**Work function and surface energy of films with (110) faces**

Values of work function and surface energy were computed with PBE in CP2K 2026.2 for 17 films with (110) faces. They are listed below.

```
crystal         crystal structure    film  work function (eV)  surface energy (J/m²)
NiSi2(110)               fluorite   3.8 Å                 4.5                    1.2
W(110)                        bcc  13.5 Å                 4.9                    3.3
NiCuRu(110)                  I4mm   5.5 Å                 4.7                    2.2
Li9Al4(110)                   P-1  13.0 Å                 3.8                    1.0
YInN2(110)                 P4/mmm   9.6 Å                 3.7                    0.8
BaHfZn2(110)               P4/mmm   5.0 Å                 2.8                    0.7
HfPd2(110)                 I4/mmm   4.8 Å                 4.1                    1.5
Zr2CN(110)                 P4/mmm   4.7 Å                 2.8                    1.6
Ti2Cd(110)                 I4/mmm   8.1 Å                 3.8                    1.6
WMoSi2Ge2(110)               P4mm   4.6 Å                 4.6                    1.8
Ta3Co2Mo(110)                Fmm2   4.3 Å                 4.2                    2.8
NaLiGaH2(110)                I4mm   6.4 Å                 3.3                    0.2
AlRu(110)               CsCl type  10.5 Å                 4.9                    2.3
TiTaRu2(110)              Heusler   8.8 Å                 4.6                    2.2
YGe(110)                     Cmcm  12.0 Å                 2.3                    1.5
LiAl(110)                   Fd-3m   4.5 Å                 3.8                    0.7
TiNbRu2(110)              Heusler   4.4 Å                 4.4                    2.1
```

The mean work function is 4.7 eV for the 4 crystals that contain ruthenium and 3.7 eV for all other crystals in the table. Crystals with a larger work function mostly also have a higher surface energy. This does not hold for LiAl(110) and YGe(110): LiAl(110) has the larger work function of the two, 3.8 eV compared with 2.3 eV, while its surface energy of 0.7 J/m² is lower than the 1.5 J/m² of YGe(110). Li9Al4(110) and Zr2CN(110) form another exception. Although Li9Al4(110) has a larger work function than Zr2CN(110) (3.8 eV and 2.8 eV), the surface energy of Li9Al4(110) (1.0 J/m²) is lower than that of Zr2CN(110) (1.6 J/m²).